We calculate the band gap and mean nearest-neighbour distance of 14 crystals of space group Cm with PBE in VASP, and the table below gives the results. The mean atomic mass does not come from the calculations: it follows from the formula.

| crystal | band gap (eV) | mean nearest-neighbour distance (Å) | mean atomic mass (u) |
|---|---|---|---|
| TaAl7CuMo2 | 0.0 | 2.6379 | 57 |
| GaIn4As4P | 0.0 | 2.5935 | 86 |
| CuAg2TeS3I | 0.7 | 2.4446 | 79 |
| ZrTaNbN3 | 0.0 | 2.2040 | 68 |
| Ge13Sn | 0.0 | 2.5031 | 76 |
| Mg3Zn2Cd3Se3S5 | 1.6 | 2.4653 | 59 |
| AlGa5Bi6 | 0.0 | 2.7858 | 136 |
| Zn4Se3S | 1.3 | 2.4242 | 66 |
| SnGeSiC | 0.0 | 2.1071 | 58 |
| Al6PN5 | 0.6 | 1.9427 | 22 |
| AlGaIn3Sb4As | 0.0 | 2.6867 | 100 |
| Zr4HfTaNbN7 | 0.0 | 2.2370 | 65 |
| ZnAlGa3CdO8 | 1.2 | 1.9274 | 39 |
| Mg2TiSiO6 | 2.1 | 1.8460 | 22 |

The mean atomic mass tends to rise with the mean nearest-neighbour distance: where the mean nearest-neighbour distance is larger, the mean atomic mass is mostly higher too. TaAl7CuMo2 and ZrTaNbN3 go against this tendency. The mean nearest-neighbour distance of TaAl7CuMo2 is larger (2.6379 Å against 2.2040 Å), yet its mean atomic mass is lower (57 u against 68 u).